Fluorine interstitials compared by defect formation energy and density of states near the Fermi level

Using PBEsol in VASP, we computed the defect formation energy and density of states near the Fermi level of 8 fluorine interstitials. The table summarizes what came out.

```
crystal,crystal structure,defect,defect formation energy (eV),DOS within 0.4 eV of the Fermi level (states/eV per atom)
MnO2,P4_2/mnm,"F interstitial, cell of 25 atoms",2.956,0.327
Si3Ge4Sn,P3m1,"F interstitial, cell of 33 atoms",-2.704,0.091
TaSiC2,P6_3mc,"F interstitial, cell of 33 atoms",-1.871,0.328
RuO2,P4_2/mnm,"F interstitial, cell of 25 atoms",1.801,0.632
Ge5Sn3,R3m,"F interstitial, cell of 33 atoms",-2.265,0.118
ScAs,rock salt,"F interstitial, cell of 33 atoms",-1.544,0.164
Si2GeC,P-4m2,"F interstitial, cell of 33 atoms",-1.730,0.187
PbHCl,P6_3/mmc,"F interstitial, cell of 25 atoms",-2.496,0.125
```

In most rows, a higher defect formation energy is paired with a higher density of states near the Fermi level. Treat this as a tendency, not a rule. A counterexample: the F interstitial in ScAs (defect formation energy -1.544 eV, density of states near the Fermi level 0.164 states/eV per atom) and the F interstitial in TaSiC2 (defect formation energy -1.871 eV, density of states near the Fermi level 0.328 states/eV per atom). The defect formation energy of the F interstitial in ScAs is higher, yet its density of states near the Fermi level is lower. The highest defect formation energy in the table belongs to the F interstitial in MnO2, and the lowest defect formation energy belongs to the F interstitial in Si3Ge4Sn.

The defects are neutral, and their energies are for atoms exchanged with the pure elements.